## Crystals of space group Cm: effective electron mass, minimum direct gap and effective hole mass

The effective electron mass, minimum direct gap and effective hole mass in the following table were computed in VASP with HSE06, for 7 crystals of space group Cm. Before these calculations, the structures had been relaxed with PBEsol. The mean atomic mass is given by the formula alone, so it is not a calculated result.

| crystal | electron mass (mₑ) | mean atomic mass (u) | minimum direct gap (eV) | hole mass (mₑ) |
|---|---|---|---|---|
| Ag2HgSnSe3S | 0.063 | 100.5 | 0.5 | 0.18 |
| Cd4Te2SeS | 0.122 | 102.0 | 1.4 | 0.36 |
| Zn4Te2SeS | 0.172 | 78.5 | 1.9 | 0.37 |
| Mg2ZnHgTe4 | 0.138 | 103.1 | 1.8 | 0.38 |
| Mg2ZnCdTe4 | 0.164 | 92.1 | 2.4 | 0.40 |
| Li2HgSnSe3S | 0.183 | 75.3 | 1.9 | 0.46 |
| Mg2ZnPbTe4 | 0.339 | 103.9 | 2.2 | 0.53 |

The smallest effective hole mass belongs to Ag2HgSnSe3S, at 0.18 mₑ. The largest belongs to Mg2ZnPbTe4, at 0.53 mₑ. Crystals with a larger effective electron mass mostly have a larger effective hole mass as well. This does not hold for Zn4Te2SeS and Mg2ZnHgTe4. Although Zn4Te2SeS has a larger effective electron mass, 0.172 mₑ against 0.138 mₑ, its effective hole mass of 0.37 mₑ is smaller than the 0.38 mₑ of Mg2ZnHgTe4.